Crystals that contain oxygen and their band gaps

We calculated the band gaps of 10 crystals that contain oxygen with MS2 in GPAW. The results are collected in the table below. Before these calculations, the structures had been relaxed with HSE06, which is a different method. The mean atomic mass in the table is not a result of the calculations. It follows directly from the chemical formula.

```
crystal	mean atomic mass (u)	band gap (eV)
HfO2 (P4_2/nmc)	70.16	4.933
KTaO3 (R-3)	53.61	4.762
Ba2ZrSnO6 (Fm-3m)	58.06	4.654
Y2O3 (P-3m1)	45.16	4.509
Sr2ZrHfO6 (I4/m)	54.09	4.174
NaSr2AuO4 (P4/mmm)	57.40	1.963
Sr2CuAuO4 (C2/m)	62.47	1.538
SnO2 (P4_2/nmc)	50.24	1.484
Bi2O3 (P-3m1)	93.19	1.065
Cu2O (Pn-3m)	47.70	0.634
```

HfO2 has the largest band gap, 4.933 eV. Cu2O has the smallest, 0.634 eV. Knowing the mean atomic mass of a crystal in this table does not tell us much about its band gap. Ba2ZrSnO6 and NaSr2AuO4 have nearly the same mean atomic mass (58.06 u and 57.40 u), but clearly different band gaps (4.654 eV and 1.963 eV).